The surface energy, mean nearest-neighbour distance and ionisation energy of 15 films with (11-20) faces were computed with AM05. SIESTA was used for all runs, and the table shows the results.

| crystal | crystal structure | film | surface energy (J/m²) | mean nearest-neighbour distance (Å) | ionisation energy (eV) |
|---|---|---|---|---|---|
| ZnHgS2(11-20) | R3m | 7.9 Å | 0.309 | 2.36 | 5.7 |
| GaIn2Sb3(11-20) | P3m1 | 6.8 Å | 0.438 | 2.76 | 4.5 |
| ZnTe(11-20) | wurtzite | 8.6 Å | 0.264 | 2.61 | 5.3 |
| ZnCd2SeS2(11-20) | P3m1 | 6.2 Å | 0.446 | 2.42 | 5.7 |
| Cd2SeS(11-20) | P3m1 | 4.2 Å | 0.264 | 2.50 | 6.0 |
| Ca2SbBr(11-20) | P-6m2 | 10.6 Å | 0.109 | 3.04 | 4.0 |
| SbAs(11-20) | R3m | 8.1 Å | 0.404 | 2.70 | 4.4 |
| MgZnSe2(11-20) | P3m1 | 6.1 Å | 0.397 | 2.47 | 6.0 |
| Zn3Cd2S5(11-20) | R3m | 3.9 Å | 0.331 | 2.31 | 6.2 |
| AlN(11-20) | wurtzite | 6.3 Å | 2.501 | 1.83 | 5.9 |
| LaLuO3(11-20) | P3m1 | 5.6 Å | 1.286 | 2.17 | 3.6 |
| TiHgN2(11-20) | P3m1 | 3.4 Å | 1.162 | 1.91 | 4.2 |
| AlP(11-20) | wurtzite | 9.6 Å | 0.861 | 2.35 | 5.6 |
| KYS2(11-20) | R-3m | 4.0 Å | 0.529 | 2.73 | 5.1 |
| LiTaO3(11-20) | R-3 | 5.3 Å | 0.667 | 1.90 | 7.0 |

At the top of the range in surface energy is AlN(11-20), with 2.501 J/m². At the bottom is Ca2SbBr(11-20), with 0.109 J/m². In general, a larger mean nearest-neighbour distance goes with a lower surface energy. An exception to the trend: KYS2(11-20) has a larger mean nearest-neighbour distance than ZnHgS2(11-20) (2.73 Å against 2.36 Å), but a higher surface energy (0.529 J/m² against 0.309 J/m²). GaIn2Sb3(11-20) and Cd2SeS(11-20) also break the trend. GaIn2Sb3(11-20) has the larger mean nearest-neighbour distance (2.76 Å against 2.50 Å), but its surface energy is higher (0.438 J/m² against 0.264 J/m²).